## Table of formation energy, density of states near the Fermi level and density: crystals that contain arsenic

For this sheet I ran PBEsol calculations in GPAW on 11 crystals that contain arsenic. The table gives the resulting formation energy, density of states near the Fermi level and density. I cannot tell from these calculations whether every crystal here can actually be made. Some of them are known only on paper.

```
crystal           formation energy (eV/atom)  DOS within 0.2 eV of the Fermi level (states/eV per atom)  density (g/cm³)
TaWAs4 (Cmmm)                        -0.0655                                                      0.466             11.5
TaGaAs (C2)                          -0.3140                                                      0.429             11.3
TaAs (P6_3/mmc)                       0.1211                                                      0.530             10.0
NiAs2 (Pnnm)                         -0.2961                                                      0.408              7.2
Ti4MoAs4C (P3m1)                     -0.5778                                                      0.940              6.7
Y4BiAsO4 (C2/m)                      -2.7803                                                      0.132              6.3
GaInBAs3 (P3m1)                       0.0834                                                      0.068              5.4
Al2BSb2As (P3m1)                      0.2681                                                      0.097              4.5
SrZnAl2As (P3m1)                     -0.2872                                                      0.258              4.1
Mg4CuAs3 (P-6m2)                     -0.2225                                                      0.172              3.8
Al4As3N (Pmm2)                       -0.4907                                                      0.045              3.8
```

Crystals with a higher density of states near the Fermi level mostly have a higher density as well. One counterexample is Ti4MoAs4C compared with TaGaAs. Its density of states near the Fermi level is higher (0.940 states/eV per atom versus 0.429 states/eV per atom), while its density is lower (6.7 g/cm³ versus 11.3 g/cm³). The mean density is 10.9 g/cm³ among the 3 crystals that contain tantalum and 5.2 g/cm³ among the others.